### Calculated change in volume per atom, maximum atomic spin moment and gap between filled and empty levels of lithium-doped crystals

The table below lists the change in volume per atom, maximum atomic spin moment and gap between filled and empty levels of 6 lithium-doped crystals. All values were calculated with HSE06 in the unnamed code.

```
crystal   crystal structure                      defect  change in volume (%)  max. spin moment of an atom (μB)  gap between filled and empty levels (eV)
SrTiO3               I4/mcm  Li-doped, cell of 40 atoms                 1.146                               0.3                                       0.0
Si3N4                  P31c  Li-doped, cell of 56 atoms                 1.149                               0.6                                       1.2
InGaZnO4                R3m  Li-doped, cell of 28 atoms                 1.215                               0.6                                       1.9
In2O3                  R-3c  Li-doped, cell of 30 atoms                 0.327                               0.6                                       0.9
GeO2                   Pbcn  Li-doped, cell of 24 atoms                 2.576                               0.8                                       0.2
BiFeO3                  R3c  Li-doped, cell of 40 atoms                -2.111                               4.1                                       1.8
```

The change in volume per atom was largest for Li-doped GeO2, at 2.576 %, and smallest for Li-doped BiFeO3, at -2.111 %. The change in volume per atom did not follow the maximum atomic spin moment in any recognizable way among these crystals.